For 12 crystals that contain phosphorus, we calculated the density and mean nearest-neighbour distance with MACE-MPA-0, using MACE, and gathered the results in the table. Mean atomic masses need no calculations of this kind, since the formula fixes them.

```
crystal     structure  density (g/cm³)  mean atomic mass (u)  mean nearest-neighbour distance (Å)
BaMoP2O8         C2/m            3.907                 35.27                                 1.69
LaCoPS         P4/nmm            5.931                 65.22                                 2.56
CsW2P2         I4/mmm            8.350                112.51                                 2.72
Ta5P6        P6_3/mcm           10.154                 99.14                                 2.47
MgCo6P4         P-6m2            6.714                 45.62                                 2.27
Ga2In2AsP3       Amm2            4.563                 67.12                                 2.47
In4Sb2AsP          Cm            5.244                101.09                                 2.68
Li3PS4          I-42m            1.894                 22.50                                 2.21
CaCo2P2        I4/mmm            5.210                 43.98                                 2.38
B2PN           P4/mmm            3.199                 16.65                                 2.04
AlGa3P4         P-43m            3.582                 45.01                                 2.38
Ga8P5N3        I4/mmm            5.534                 47.17                                 2.36
```

Of all the crystals here, CsW2P2 has the largest mean nearest-neighbour distance (2.72 Å) and BaMoP2O8 the smallest (1.69 Å). There is a clear tendency here for a larger mean nearest-neighbour distance to come with a higher mean atomic mass. Not every crystal fits. CaCo2P2 has a mean nearest-neighbour distance of 2.38 Å and MgCo6P4 one of 2.27 Å, so the mean nearest-neighbour distance of CaCo2P2 is larger. Yet the mean atomic mass of CaCo2P2 is lower: 43.98 u against 45.62 u.